A look at bulk modulus, volume per atom and density in crystals of space group Pm-3m

None of the values below were measured. The bulk modulus, volume per atom and density of these 6 crystals of space group Pm-3m were calculated with r2SCAN+D4 in VASP. No calculation was needed for the mean atomic mass, which the formula determines.

```
crystal  bulk modulus (GPa)  mean atomic mass (u)  volume per atom (Å³)  density (g/cm³)
K4ICl3                   17                    49                34.713             2.33
Bi                       53                   209                34.045            10.19
Si                      107                    28                15.922             2.93
S                        92                    32                16.762             3.18
As                       88                    75                19.528             6.37
Se                       80                    79                21.959             5.97
```

Whichever crystal comes first by volume per atom comes last by bulk modulus, and so on down the list without exception. Si tops the list for bulk modulus with 107 GPa, while K4ICl3 comes last with 17 GPa.